This file covers 9 crystals of space group R-3m. Their elastic constant C44, minimum optical phonon frequency and elastic constant C33 are results of calculations with PET-OMat-S in UPET, not measured values.

| crystal | C44 (GPa) | min. optical phonon at Γ (cm⁻¹) | C33 (GPa) |
|---|---|---|---|
| Al2Cu3Ir3 | 6.5 | -46.5 | 351 |
| CrFeCu4Ge2 | 6.8 | 37.6 | 186 |
| LaPd2Si | 11.4 | 76.8 | 112 |
| LiVTe2 | 14.1 | 93.9 | 44 |
| InCo3PbS2 | 44.7 | 59.7 | 169 |
| Fe6GeAs | 58.0 | 125.2 | 292 |
| V7Fe6 | 58.9 | 102.3 | 213 |
| NiMo | 68.5 | 104.5 | 363 |
| Fe2Co4AgSi | 75.1 | 129.6 | 321 |

Across the table, the minimum optical phonon frequency mostly rises with the elastic constant C44, though not in every case. One case that departs from this is InCo3PbS2, whose elastic constant C44 of 44.7 GPa exceeds the 11.4 GPa of LaPd2Si, while its minimum optical phonon frequency of 59.7 cm⁻¹ is lower than the 76.8 cm⁻¹ of LaPd2Si.

Where a phonon frequency in the table is negative, it should be read as an imaginary frequency. This indicates that the structure is unstable in the form considered.